**Calculated change in volume per atom and distance to the site's neighbours of point defects in crystals that contain oxygen**

Listed here are change in volume per atom and distance to the site's neighbours for 11 point defects in crystals that contain oxygen. They were obtained from calculations with UPET 0.3.1 at the PET-OMAD-S level.

| crystal | crystal structure | defect | change in volume (%) | mean distance to neighbours (Å) |
|---|---|---|---|---|
| ZnMoO4 | P2/c | Se-doped, cell of 48 atoms | 3.59 | 2.4096 |
| BaSn2PbO6 | Amm2 | 16.7% F | 10.53 | 2.3509 |
| MgZn3O4 | Amm2 | Bi-doped, cell of 32 atoms | 2.61 | 2.2538 |
| LaScAlBiO6 | R3 | Zn-doped, cell of 40 atoms | 2.13 | 2.0903 |
| NbO | Pm-3m | Ta-doped, cell of 24 atoms | −0.03 | 2.0807 |
| AlInCdO4 | R3m | Sn-doped, cell of 28 atoms | 3.51 | 2.0414 |
| Ta2O5 | Cmmm | Nb-doped, cell of 28 atoms | 0.01 | 1.9951 |
| WO2 | rutile | 12.5% N | 0.96 | 1.9409 |
| KLaIrO4 | I4mm | 12.5% N | 0.09 | 1.9386 |
| ZnO | zinc blende | N-doped, cell of 32 atoms | −0.16 | 1.9170 |
| SiGe3O8 | P2/m | 16.7% Al | −0.15 | 1.8853 |

A larger change in volume per atom mostly goes with a larger distance to the site's neighbours in this set. A counterexample is WO2 with 12.5% N against Ta-doped NbO: its change in volume per atom is larger (0.96 % against −0.03 %), but its distance to the site's neighbours of 1.9409 Å is smaller than the 2.0807 Å of Ta-doped NbO. One more exception is given by Sn-doped AlInCdO4 and Zn-doped LaScAlBiO6. Although the change in volume per atom of Sn-doped AlInCdO4 is larger (3.51 % compared with 2.13 %), the distance to the site's neighbours of Sn-doped AlInCdO4 is smaller (2.0414 Å compared with 2.0903 Å). Of the crystals listed, BaSn2PbO6 with 16.7% F has the largest change in volume per atom, at 10.53 %, and N-doped ZnO the smallest, at −0.16 %.